For 7 crystals of space group P4mm I ran PBE+D3(BJ) calculations in the unnamed code. The table gives the resulting lattice parameter a and density.

```
crystal,a (Å),density (g/cm³)
MgTiO3,3.6983,3.2
YCuCl2F2,3.7350,4.1
ZnCu2SnO4,3.8651,5.5
MgZrO3,3.8923,3.8
MgHfO3,3.9564,6.0
CdSnO2,3.9599,6.4
CuBiO2,4.0608,8.9
```

The density and the lattice parameter a tend to rise together in this table. Compare YCuCl2F2 and MgZrO3. The density of YCuCl2F2 is higher (4.1 g/cm³ against 3.8 g/cm³), but its lattice parameter a, 3.7350 Å, is smaller than that of MgZrO3, 3.8923 Å. 3 crystals contain magnesium. Their density averages 4.3 g/cm³, against 6.2 g/cm³ for the remaining ones. Along the group series MgTiO3 3.2 g/cm³, MgZrO3 3.8 g/cm³, MgHfO3 6.0 g/cm³, the density grows without a break.